Using GPAW with PBE, we obtained the effective hole mass, minimum direct gap and effective electron mass of 6 crystals that contain hafnium, listed below. The geometries used here come from earlier relaxations with r2SCAN.

```
crystal      structure  hole mass (mₑ)  minimum direct gap (eV)  electron mass (mₑ)
HfSi2C3           P3m1            0.32                     0.58                 0.8
Sr3HfPb2O9        Cmmm            1.30                     0.85                 0.2
HfP2S6            Fdd2            1.54                     2.34                 1.6
ZrHfTiPb3O9       P3m1            0.71                     2.84                 1.5
Hf2SiGeO8         Cmm2            2.11                     2.86                 0.7
HfZnO3             R3c            2.67                     3.63                 0.4
```

The minimum direct gap ranges from 0.58 eV for HfSi2C3 to 3.63 eV for HfZnO3. The minimum direct gap and the effective hole mass broadly rise together: where the minimum direct gap is larger, the effective hole mass is mostly larger. The trend does not hold for ZrHfTiPb3O9 and Sr3HfPb2O9. Although ZrHfTiPb3O9 has the larger minimum direct gap (2.84 eV versus 0.85 eV), its effective hole mass of 0.71 mₑ is smaller than the 1.30 mₑ of Sr3HfPb2O9. ZrHfTiPb3O9 and Hf2SiGeO8 have nearly the same minimum direct gap (2.84 eV and 2.86 eV) but clearly different effective hole masses (0.71 mₑ and 2.11 mₑ).